I ran HSE06 calculations in VASP 6.6.1 for 14 films with (110) faces. The table gives the resulting band gap and ionisation energy for each of them. Before these calculations, I relaxed the crystal structures with a different method, PBE.

| crystal | crystal structure | film | band gap (eV) | ionisation energy (eV) |
|---|---|---|---|---|
| Si7S12O2(110) | – | 14 Å, O at the surface | 4.31 | 8.360 |
| BeS(110) | zinc blende | 12.1 Å | 3.70 | 7.156 |
| CdS(110) | zinc blende | 18.7 Å | 2.34 | 6.609 |
| ZnGeP2(110) | I-42d | 3.9 Å | 2.04 | 6.181 |
| GaP(110) | zinc blende | 5.8 Å | 1.12 | 5.846 |
| CdTe(110) | zinc blende | 9.4 Å | 2.15 | 5.813 |
| MgSnPb4S6(110) | P2/m | 7.2 Å | 2.01 | 5.469 |
| HgTe(110) | zinc blende | 7.1 Å | 1.32 | 5.414 |
| PbS(110) | rock salt | 4.3 Å | 2.47 | 5.294 |
| InAs(110) | zinc blende | 8.8 Å | 1.40 | 5.292 |
| AlSb(110) | zinc blende | 15.4 Å | 1.23 | 5.263 |
| YScInN3(110) | – | 10 Å, Y at the surface | 1.61 | 4.303 |
| ScAuSn(110) | half-Heusler | 4.6 Å | 0.76 | 4.202 |
| YScN2(110) | – | 10 Å, Y at the surface | 1.14 | 3.713 |

No crystal in the table has a band gap above that of Si7S12O2(110) (4.31 eV) or below that of ScAuSn(110) (0.76 eV). On the whole, ionisation energy rises with band gap in this table, though not in every case. Among the exceptions I count YScInN3(110) and GaP(110). Here the crystal with the larger band gap, YScInN3(110) (1.61 eV against 1.12 eV), has the lower ionisation energy (4.303 eV against 5.846 eV). Another pair that breaks the pattern is PbS(110) and ZnGeP2(110). Of the two, PbS(110) has the larger band gap (2.47 eV against 2.04 eV), but its ionisation energy of 5.294 eV is lower than the 6.181 eV found for ZnGeP2(110). The 5 crystals that contain sulfur have a mean band gap of 2.97 eV. For the others the mean is 1.42 eV.